## Calculated formation energy, volume per atom, minimum direct gap and effective hole mass for crystals of three elements

Below are formation energy, volume per atom, minimum direct gap and effective hole mass for 8 crystals of three elements. All numbers come from LDA calculations run in CP2K.

| crystal | structure | formation energy (eV/atom) | volume per atom (Å³) | minimum direct gap (eV) | hole mass (mₑ) |
|---|---|---|---|---|---|
| Cd4HgS5 | Imm2 | −0.588 | 24.474 | 0.50 | 0.17 |
| YAlN2 | P-6m2 | −1.439 | 13.506 | 0.58 | 0.26 |
| Al8Se7S | Pm | −0.747 | 23.606 | 1.05 | 0.40 |
| Mg5HgS6 | P3m1 | −1.242 | 22.840 | 1.23 | 0.41 |
| YInN2 | R-3m | −1.114 | 13.080 | 2.09 | 0.60 |
| TiNiSi | half-Heusler | −0.824 | 13.563 | 1.27 | 1.17 |
| Si5GeP8 | Cc | 0.013 | 19.704 | 0.50 | 1.29 |
| YAlN2 | P3m1 | −1.586 | 13.751 | 2.56 | 1.86 |

Of all entries, Si5GeP8 has the highest formation energy (0.013 eV/atom) and YAlN2 (P3m1) the lowest (−1.586 eV/atom). Sorting by minimum direct gap puts the crystals roughly, but not strictly, in order of falling formation energy.

Compare TiNiSi with YAlN2 (P-6m2). The minimum direct gap of TiNiSi is 1.27 eV, that of YAlN2 (P-6m2) 0.58 eV, and yet the formation energy of TiNiSi (−0.824 eV/atom) is higher than that of YAlN2 (P-6m2) (−1.439 eV/atom). The 3 crystals that contain yttrium have a mean formation energy of −1.380 eV/atom. The others average −0.678 eV/atom.